This memo covers 6 crystals of space group P2/m. For each one the table gives density and longitudinal speed of sound, as calculated with PET-OMat-S+D3(BJ) in UPET.

| crystal | density (g/cm³) | longitudinal speed of sound (km/s) |
|---|---|---|
| K8SnPbI12 | 4.1 | 2.336 |
| BiSbTe3 | 7.2 | 2.842 |
| Ca2Mg4Se3S3 | 3.5 | 6.045 |
| ScAlIn2N4 | 6.6 | 7.259 |
| Y3Sc2InN6 | 5.9 | 7.430 |
| YSc2InN4 | 5.9 | 7.635 |

The highest density in the table belongs to BiSbTe3, at 7.2 g/cm³, and the lowest to Ca2Mg4Se3S3, at 3.5 g/cm³. Knowing the longitudinal speed of sound of a crystal here tells you little about its density. Taking the 3 crystals that contain indium as one group, their mean density is 6.1 g/cm³, while the rest of the table averages 4.9 g/cm³.